Calculated mean nearest-neighbour distance and density of crystals that contain tungsten

For this report I calculated the mean nearest-neighbour distance and density of 6 crystals that contain tungsten with PBE+D3(BJ), using VASP, and the results are collected in the table.

```json
[
  {"crystal": "TaW2MoS8", "structure": "P-6m2", "mean nearest-neighbour distance (Å)": 2.42, "density (g/cm³)": 7.046},
  {"crystal": "VWSe4", "structure": "P-6m2", "mean nearest-neighbour distance (Å)": 2.51, "density (g/cm³)": 7.789},
  {"crystal": "HfWSe2S2", "structure": "P-6m2", "mean nearest-neighbour distance (Å)": 2.54, "density (g/cm³)": 7.909},
  {"crystal": "ReWSe4", "structure": "P-1", "mean nearest-neighbour distance (Å)": 2.52, "density (g/cm³)": 9.256},
  {"crystal": "NbWTe4", "structure": "Cm", "mean nearest-neighbour distance (Å)": 2.73, "density (g/cm³)": 8.828},
  {"crystal": "WSnS4", "structure": "P2_1/m", "mean nearest-neighbour distance (Å)": 2.48, "density (g/cm³)": 5.946}
]
```

I found the highest density for ReWSe4, at 9.256 g/cm³, while the lowest belongs to WSnS4, at 5.946 g/cm³. Crystals with a larger mean nearest-neighbour distance mostly have a higher density as well, though this is a tendency and not a strict rule. An example that breaks the pattern is HfWSe2S2 compared with ReWSe4. Its mean nearest-neighbour distance (2.54 Å) is larger than that of ReWSe4 (2.52 Å), and still its density (7.909 g/cm³) is lower than the 9.256 g/cm³ of ReWSe4. For the 3 crystals that contain sulfur, I got a mean density of 6.967 g/cm³, compared with 8.624 g/cm³ for all other crystals in the table.